For 12 crystals that contain rhodium we list here the maximum atomic spin moments, which were obtained from calculations with PBEsol, carried out in GPAW. The geometries on which these values rest were obtained earlier by relaxation with PBE. The mean atomic mass is listed alongside the calculated values, although it follows simply from the composition given by the formula.

```
crystal       structure  max. spin moment of an atom (μB)  mean atomic mass (u)
Mn3Al3Rh2         P-6m2                              3.32                    56
Fe5CoRh4           P4/m                              3.09                    75
Fe2PdRh          P4/mmm                              2.87                    80
Fe3Rh3AsP2           Pm                              2.35                    68
CoRh3        Cu3Au type                              1.87                    92
Co2Rh         CdI2 type                              1.81                    74
CoRh             P4/mmm                              1.60                    81
NiRh3        Cu3Au type                              0.85                    92
Ni3Rh        Cu3Au type                              0.77                    70
Sr2RhO4          I4/mmm                              0.64                    49
CuRh            WC type                              0.11                    83
Al6Co2RhIr3       P-3m1                              0.00                    80
```

As far as this set of crystals is concerned, the mean atomic mass gives no clear indication of the maximum atomic spin moment. With respect to mean atomic mass, CoRh and Al6Co2RhIr3 are almost alike, at 81 u and 80 u, yet the maximum atomic spin moment is 1.60 μB for the one and 0.00 μB for the other. The largest maximum atomic spin moment in the table belongs to Mn3Al3Rh2 and the smallest to Al6Co2RhIr3, the two values being 3.32 μB and 0.00 μB.